### Table of density, longitudinal speed of sound, elastic constant C33 and elastic constant C12 for crystals that contain iron

The density, longitudinal speed of sound, elastic constant C33 and elastic constant C12 of 9 crystals that contain iron were obtained from PET-OMat-S calculations run in UPET, and the results are tabulated here.

| crystal | structure | density (g/cm³) | longitudinal speed of sound (km/s) | C33 (GPa) | C12 (GPa) |
|---|---|---|---|---|---|
| Fe2CoPt5 | I4/mmm | 16.6 | 4.3 | 272.8 | 62.58 |
| HfFe2PbO6 | R3 | 7.9 | 5.1 | 176.2 | 120.82 |
| FeNiPdPt | R3m | 12.7 | 4.7 | 299.3 | 130.92 |
| FeNiPtMo | P4mm | 12.5 | 5.3 | 308.7 | 81.66 |
| MgFeCuMo | P4mm | 6.9 | 5.2 | 174.2 | 49.80 |
| AlFe5Si4 | P4/mmm | 6.5 | 7.8 | 404.2 | 132.87 |
| FeNi5Pt2 | P4/mmm | 12.6 | 4.5 | 206.8 | 24.16 |
| FeNi2Pt | R3m | 12.2 | 5.0 | 345.2 | 142.37 |
| LaFe2BiO6 | R3 | 7.3 | 5.3 | 155.8 | 116.18 |

No crystal in the table had a longitudinal speed of sound above that of AlFe5Si4, which was 7.8 km/s, or below that of Fe2CoPt5, which was 4.3 km/s. In most cases, a higher longitudinal speed of sound went with a lower density. One counterexample was FeNiPtMo, whose longitudinal speed of sound of 5.3 km/s was higher than that of HfFe2PbO6, at 5.1 km/s. Its density, 12.5 g/cm³, was nevertheless higher than the 7.9 g/cm³ found for HfFe2PbO6. Although FeNiPtMo and MgFeCuMo were almost equal in longitudinal speed of sound (5.3 km/s and 5.2 km/s), their density was not: 12.5 g/cm³ for FeNiPtMo and 6.9 g/cm³ for MgFeCuMo. The 5 crystals that contain platinum had a mean longitudinal speed of sound of 4.8 km/s, the others one of 5.8 km/s.